## Calculated formation energies of crystals that contain vanadium

For 7 crystals that contain vanadium, the formation energies below were computed with LDA using VASP. Mean atomic mass comes from the formula, not from the calculations.

```
crystal          formation energy (eV/atom)  mean atomic mass (u)
LiV2O5 (Cmcm)                       -2.6522                    24
HfNbV2S8 (P2/m)                     -1.1114                    52
BaVZnO4 (I4mm)                      -2.2965                    45
ZrVSnC (P3m1)                        0.8888                    68
ZrVSi2 (Pmmm)                       -0.3993                    50
V3Ir (Pm-3n)                        -0.5016                    86
TaVSe5 (Pmma)                       -0.3371                    90
```

In most pairs of crystals, the one with the higher formation energy also has the higher mean atomic mass. Compare ZrVSnC and V3Ir: the formation energy is 0.8888 eV/atom against -0.5016 eV/atom, so higher for ZrVSnC, but the mean atomic mass of ZrVSnC, 68 u, is lower than the 86 u of V3Ir. The formation energy ranges from -2.6522 eV/atom for LiV2O5 to 0.8888 eV/atom for ZrVSnC.

Not all of these crystals need be makeable: such calculations do not show this, and some exist only on paper.